Each row gives one of 10 crystals of space group P312, with the band gap, lattice parameter a, formation energy and maximum atomic spin moment calculated with r2SCAN in the unnamed code.

| crystal | band gap (eV) | a (Å) | formation energy (eV/atom) | max. spin moment of an atom (μB) |
|---|---|---|---|---|
| SrMnWO6 | 2.48 | 5.07 | −2.55 | 2.65 |
| KNaMnCl6 | 1.69 | 6.71 | −1.61 | 2.99 |
| KMnCuCl6 | 0.00 | 6.30 | −1.30 | 3.95 |
| KLiMnCl6 | 1.70 | 6.30 | −1.61 | 2.99 |
| SrMnTeO6 | 2.30 | 5.08 | −2.05 | 2.64 |
| SrMnSO6 | 1.93 | 4.76 | −1.94 | 2.59 |
| TiAl10W | 0.00 | 4.90 | −0.20 | 0.78 |
| KMnAgCl6 | 0.58 | 6.69 | −1.28 | 3.07 |
| SrMnSeO6 | 1.73 | 4.90 | −1.83 | 2.59 |
| SrReTeO6 | 0.00 | 5.41 | −1.82 | 0.69 |

The band gap follows no single direction along SrMnSO6 1.93 eV, SrMnSeO6 1.73 eV, SrMnTeO6 2.30 eV, where only one element changes down its group. Where the band gap is larger, the formation energy is usually lower.

One exception is KMnAgCl6. It has a larger band gap than SrReTeO6, 0.58 eV against 0.00 eV, but a higher formation energy, −1.28 eV/atom against −1.82 eV/atom. A mean band gap of 1.69 eV holds for the 5 crystals that contain oxygen, and one of 0.79 eV for the others.